Using VASP with PBEsol, the densities were calculated for 10 crystals that contain tantalum. The table below shows what came out. We should keep in mind that the mean atomic mass is not a calculated result. It is simply read off from the formula. These results say nothing about whether each crystal can be made in practice. A few of them exist only on paper.

```
crystal,structure,mean atomic mass (u),density (g/cm³)
Ta3Sn,Pm-3n,165.39,15.1
TaNbAl6,C2,54.47,5.8
TaAlAg2,Pccm,105.92,10.5
Ta3NbS10,Cm,68.31,4.8
ZrTaSi2,Pmmn,82.09,8.2
HfTa2VO8,C222,59.94,7.8
TaMoSi3Ge,Amm2,72.30,8.4
TaNb2AsO10,Pm,42.98,5.4
TaV2W,Heusler,116.67,13.2
TaW3Mo2,Cm,154.06,16.1
```

The mean atomic mass and the density tend to go together here. In most cases, a crystal whose mean atomic mass is higher also has a density that is higher, although there can be exceptions. We can see an exception when we compare Ta3NbS10 with TaNbAl6. Ta3NbS10 has the higher mean atomic mass (68.31 u against 54.47 u), and yet its density of 4.8 g/cm³ is lower than the 5.8 g/cm³ of TaNbAl6. Let us look at the reason Ta3NbS10 is less dense than TaNbAl6. Its atoms are heavier on average, which on its own would raise the density. However, they also take up more room (23.87 Å³ against 15.62 Å³ per atom), and because density is mean atomic mass over volume per atom, the larger volume outweighs the extra mass.